## Mean nearest-neighbour distance and band gap in sheets that contain chlorine

We calculated the mean nearest-neighbour distance and band gap of 13 sheets that contain chlorine. The method was r2SCAN+D3(BJ). The program was GPAW. The results are collected in the table below.

| crystal | form | mean nearest-neighbour distance (Å) | band gap (eV) |
|---|---|---|---|
| CaMg2Cl6 | single layer | 2.526 | 6.206 |
| TiCl3 | 2 layers | 2.417 | 0.562 |
| CuCl2 | single layer | 2.286 | 0.849 |
| Mg3ICl5 | 2 layers | 2.542 | 5.690 |
| BeCl2 | 2 layers | 2.256 | 6.495 |
| GaTeCl | 2 layers | 2.340 | 2.654 |
| CdCl2 | turned 180°, Cl over Cl | 2.638 | 4.523 |
| BiTeCl | single layer | 2.967 | 2.148 |
| CaZnCl4 | single layer | 2.517 | 4.905 |
| MgCl2 | 2 layers | 2.498 | 6.869 |
| CaCdCl4 | single layer | 2.662 | 4.845 |
| ZnCl2 | single layer | 2.455 | 5.347 |
| YCl3 | 2 layers | 2.639 | 5.354 |

Which crystal has the largest band gap? The answer is MgCl2, with 6.869 eV. The smallest band gap is found for TiCl3, with 0.562 eV. We looked for a connection between the band gap and the mean nearest-neighbour distance. In this table, none is clearly visible.